## Crystals that contain platinum: minimum optical phonon frequency, density and Young's modulus

We calculated the minimum optical phonon frequency, density and Young's modulus of 11 crystals that contain platinum. The method was MACE-MPA-0+D3(BJ), and the program was MACE. The mean atomic mass in the table comes from the formula alone. No calculation was needed for it.

| crystal | structure | mean atomic mass (u) | min. optical phonon at Γ (cm⁻¹) | density (g/cm³) | Young's modulus (GPa) |
|---|---|---|---|---|---|
| PtSnS4 | P2/m | 74 | 97 | 6.0 | 72.11 |
| Ca2PtO4 | Pbam | 48 | 94 | 6.4 | 143.60 |
| NiPtRu2Ge4 | Pm | 93 | 87 | 10.5 | 184.17 |
| PtSnSe2S2 | P2/m | 89 | 83 | 6.7 | 66.88 |
| HfPtSe3S | Pm | 107 | 62 | 8.2 | 57.22 |
| Cs2Pt3Se2S2 | Fmm2 | 119 | 40 | 7.4 | 18.20 |
| ZrPtS4 | P-3m1 | 69 | 28 | 5.8 | 62.73 |
| HfPt2Se6 | C2/m | 116 | 28 | 8.6 | 48.55 |
| PtSn3Se3S5 | Pm | 79 | 25 | 5.8 | 59.26 |
| ZrPtS4 | P2/m | 69 | -59 | 5.7 | 56.45 |
| TiPtS4 | P2/m | 62 | -66 | 5.5 | 53.25 |

The minimum optical phonon frequency of PtSnS4 is the highest in this set, at 97 cm⁻¹. At the other end, TiPtS4 has a minimum optical phonon frequency of -66 cm⁻¹. Crystals with a higher minimum optical phonon frequency tend to have a higher Young's modulus. The trend is not strict. Compare Cs2Pt3Se2S2 with PtSn3Se3S5. The minimum optical phonon frequency is 40 cm⁻¹ for Cs2Pt3Se2S2 and 25 cm⁻¹ for PtSn3Se3S5. The Young's modulus, however, is 18.20 GPa for Cs2Pt3Se2S2 and 59.26 GPa for PtSn3Se3S5, so that of Cs2Pt3Se2S2 is lower. Negative values in the phonon table stand for imaginary frequencies. An imaginary frequency shows that the structure is not stable in this form.